## Results for crystals of four elements: elastic constant C33, density and elastic constant C12

Below are the elastic constant C33, density and elastic constant C12 of 10 crystals of four elements. None of these values is measured: each was calculated with SevenNet-l3i5, using SevenNet 0.13.0.

```
crystal    structure  C33 (GPa)  density (g/cm³)  C12 (GPa)
NbAl5CuW      P4/mmm        211              6.5     165.14
NaLaTa2O7     P4/mmm        115              6.3       1.61
GdNiRuSi2      I-4m2        201              7.7      99.35
YScAl2O6       P-3m1        270              4.2     125.49
Ca2TaAlO6     P4/mmm        260              5.4      97.24
Al2Mo4CN       P-3m1        338              7.3     129.07
Y2Hf2InN5       R-3m        167              8.4     112.46
BaFe2AsP        I4mm         83              6.2      49.53
Sr2MnAlO6     P4/mmm        216              5.1     101.33
CdPbSeS          R3m         65              7.1      41.10
```

As the elastic constant C12 becomes higher, the elastic constant C33 mostly becomes higher too, with some exceptions. Compare Y2Hf2InN5 with Ca2TaAlO6: Y2Hf2InN5 has the higher elastic constant C12 (112.46 GPa against 97.24 GPa) but the lower elastic constant C33 (167 GPa against 260 GPa). The highest elastic constant C33 here is that of Al2Mo4CN, 338 GPa, and the lowest is found for CdPbSeS, 65 GPa.